# Results for crystals of space group C222 that contain silicon: density, formation energy, mean nearest-neighbour distance and lattice parameter b

The density, formation energy, mean nearest-neighbour distance and lattice parameter b reported here for 8 crystals of space group C222 that contain silicon are calculated values. They were obtained with the unnamed code, using r2SCAN.

| crystal | density (g/cm³) | formation energy (eV/atom) | mean nearest-neighbour distance (Å) | b (Å) |
|---|---|---|---|---|
| WMo2Si6 | 7.54 | -0.3768 | 2.555 | 7.936 |
| TiV2Si6 | 4.53 | -0.4814 | 2.489 | 7.936 |
| NbV2Si6 | 5.06 | -0.4619 | 2.489 | 7.991 |
| NbW2Si6 | 8.48 | -0.3419 | 2.546 | 8.049 |
| Ti2WSi6 | 6.04 | -0.4694 | 2.534 | 8.119 |
| Ti2MoSi4Ge2 | 5.80 | -0.4217 | 2.547 | 8.267 |
| HfNb2Si6 | 6.55 | -0.5181 | 2.593 | 8.357 |
| ZrTaW2Si8 | 8.25 | -0.3059 | 2.521 | 8.580 |

Where the density is higher, the formation energy is mostly higher too. An exception to this trend is HfNb2Si6: its density is higher than that of NbV2Si6 (6.55 g/cm³ vs 5.06 g/cm³), yet its formation energy is lower (-0.5181 eV/atom vs -0.4619 eV/atom). The 4 crystals that contain tungsten have a mean density of 7.58 g/cm³, whereas the mean for the remaining crystals is 5.48 g/cm³.